Calculations with PBEsol in VASP gave the outward shift of the neighbours, maximum shift of a host atom, density of states near the Fermi level and defect formation energy of the 7 point defects in crystals that contain lutetium listed here.

```
crystal     crystal structure                                                                      defect  mean outward shift of neighbours (Å)  max. shift of a host atom (Å)  DOS within 0.4 eV of the Fermi level (states/eV per atom)  defect formation energy (eV)
LuAl2             cubic Laves                                                Al vacancy, cell of 23 atoms                                 -0.07                            0.1                                                        0.6                          2.09
Lu2AgIrBi2                R3m                                                Ir vacancy, cell of 23 atoms                                 -0.04                            0.2                                                        0.2                          1.36
LuCu5                   I-4m2         Lu vacancy, −2% biaxial strain in the (001) plane, cell of 23 atoms                                 -0.04                            0.1                                                        0.4                          2.45
LuZnCuAs2                P3m1                                                Zn vacancy, cell of 29 atoms                                 -0.12                            0.1                                                        0.2                          0.61
LuAlNiRe                F-43m                                         Ni-on-Lu antisite, cell of 32 atoms                                 -0.18                            0.3                                                        0.8                         -0.38
LuMg6Sc                 P-6m2                                  Mg vacancy (site 2 of 2), cell of 23 atoms                                 -0.01                            0.2                                                        0.8                          1.47
LuNi2Si2               I4/mmm  Lu-on-Ni antisite, −1% biaxial strain in the (001) plane, cell of 25 atoms                                  0.26                            0.3                                                        0.5                          2.79
```

The table showed a tendency for crystals of larger outward shift of the neighbours to have a higher defect formation energy. An exception was the Ir vacancy in Lu2AgIrBi2: its outward shift of the neighbours of -0.04 Å was larger than the -0.07 Å of the Al vacancy in LuAl2, yet its defect formation energy, 1.36 eV, was lower than that of the Al vacancy in LuAl2, 2.09 eV. The defect formation energy ranged from -0.38 eV for the Ni-on-Lu antisite in LuAlNiRe to 2.79 eV for the Lu-on-Ni antisite in LuNi2Si2. All defects were neutral. Their energies referred to atoms exchanged with the pure elements.